We calculate the bulk modulus, elastic constant C44 and maximum zone-centre phonon frequency without LO shift of 15 crystals that contain tin with PET-MAD-S 1.6 in UPET, and the following table reports the results.

| crystal | structure | bulk modulus (GPa) | C44 (GPa) | max. phonon at Γ, no LO shift (cm⁻¹) |
|---|---|---|---|---|
| MgCdSn2O6 | R3 | 152.1 | 54 | 638.14 |
| InCuSn | R-3m | 62.8 | 24 | 151.68 |
| Si3SnSe8 | P-4 | 23.0 | 24 | 462.17 |
| Si3Ge2Sn | P3m1 | 69.2 | 35 | 477.32 |
| AlMo6Sn | Pm-3 | 191.6 | 101 | 321.92 |
| MgSnAsP | R3m | 51.8 | 20 | 331.37 |
| Cs4TiSnCl12 | P4/mmm | 11.3 | 8 | 332.72 |
| Sn3N4 | P31c | 118.9 | 44 | 751.28 |
| CdSnTeS | P4/mmm | 53.2 | 21 | 162.94 |
| Ga2CuSnN4 | P-6m2 | 178.7 | 69 | 828.42 |
| Ru4SiSn3 | R3 | 147.2 | 57 | 348.76 |
| Si3Sn4Pb9 | P3m1 | 38.1 | 14 | 406.58 |
| GeSnS2 | P4/mmm | 55.9 | 18 | 118.43 |
| PtSnO2 | R-3m | 139.1 | 15 | 483.25 |
| BeSn2PbAs4 | I-4 | 48.3 | 1 | 432.92 |

Among these crystals, AlMo6Sn has the highest elastic constant C44, 101 GPa, and BeSn2PbAs4 the lowest, 1 GPa. A higher bulk modulus tends to go with a higher elastic constant C44 in this table. PtSnO2 and Si3SnSe8 depart from the trend. With a bulk modulus of 139.1 GPa, PtSnO2 exceeds Si3SnSe8 (23.0 GPa), yet the elastic constant C44 of PtSnO2, 15 GPa, is lower than that of Si3SnSe8, 24 GPa.